**Crystals of three elements: effective hole mass and effective electron mass**

For 8 crystals of three elements, we calculated the effective hole mass and effective electron mass with LDA, using GPAW. The results are collected in the table that follows. These calculations start from structures that had already been relaxed, using PBEsol rather than the method applied here. Only the mean atomic mass does not come from the calculations, since it is determined by the formula.

| crystal | hole mass (mₑ) | electron mass (mₑ) | mean atomic mass (u) |
|---|---|---|---|
| LiClO4 (P4_2/nmc) | 2.516 | 0.7 | 17.7 |
| AlGa5N6 (Cm) | 0.423 | 0.2 | 38.3 |
| GeSnO4 (Pmn2_1) | 1.426 | 0.2 | 42.6 |
| ZrSnO3 (P4mm) | 0.508 | 0.3 | 51.6 |
| TlPbBr3 (cubic perovskite) | 0.117 | 0.6 | 130.3 |
| RbK5Cl6 (C2/m) | 1.504 | 0.4 | 41.1 |
| MgMoO4 (I4_1/amd) | 3.624 | 1.5 | 30.7 |
| Ga2AsP (Cmm2) | 0.138 | 0.1 | 61.3 |

- On the whole, the effective hole mass and the mean atomic mass move in opposite directions: where the effective hole mass is larger, the mean atomic mass is usually lower.
- Compare GeSnO4 and AlGa5N6: the effective hole mass is larger for GeSnO4 (1.426 mₑ, against 0.423 mₑ), while the mean atomic mass is higher (42.6 u, against 38.3 u).
- The largest effective hole mass belongs to MgMoO4 (3.624 mₑ), while TlPbBr3 has the smallest (0.117 mₑ).
- On average, the effective hole mass is 2.018 mₑ for the 4 crystals that contain oxygen and 0.545 mₑ for the remaining ones.